Below you'll find density of states near the Fermi level and Fermi velocity of 8 crystals that contain titanium, as calculated with revPBE in SIESTA 5.4.2. Before these runs, all structures were relaxed with PBEsol. Mean atomic masses are taken from the formulas rather than calculated.

\begin{tabular}{lrrr}
\hline
crystal & DOS within 0.2 eV of the Fermi level (states/eV per atom) & mean Fermi velocity (×10⁵ m/s) & mean atomic mass (u) \\
\hline
TiAl3 (I4/mmm) & 0.4 & 4.6 & 32.20 \\
TiNbGe2 (Cmmm) & 0.5 & 4.2 & 71.51 \\
HfTiN2 (P4/mmm) & 0.4 & 7.6 & 63.59 \\
Ti2NiSi (I-4m2) & 1.0 & 2.1 & 45.63 \\
TiVGe2 (Cmmm) & 0.7 & 3.2 & 61.02 \\
TiTaGe2 (Cmmm) & 0.5 & 4.5 & 93.52 \\
TiGa3 (I4/mmm) & 0.4 & 5.6 & 64.26 \\
TiGa (P4/mmm) & 0.7 & 4.3 & 58.80 \\
\hline
\end{tabular}

HfTiN2 has the highest Fermi velocity here (7.6 ×10⁵ m/s), and Ti2NiSi the lowest (2.1 ×10⁵ m/s). Crystals with a higher Fermi velocity mostly have a lower density of states near the Fermi level, though not in every case. Not every crystal follows the trend. For TiGa the Fermi velocity is 4.3 ×10⁵ m/s, higher than the 4.2 ×10⁵ m/s of TiNbGe2, and still its density of states near the Fermi level (0.7 states/eV per atom) is higher than that of TiNbGe2 (0.5 states/eV per atom). The Fermi velocity goes up steadily along TiVGe2 3.2 ×10⁵ m/s, TiNbGe2 4.2 ×10⁵ m/s, TiTaGe2 4.5 ×10⁵ m/s, as one element moves down its group.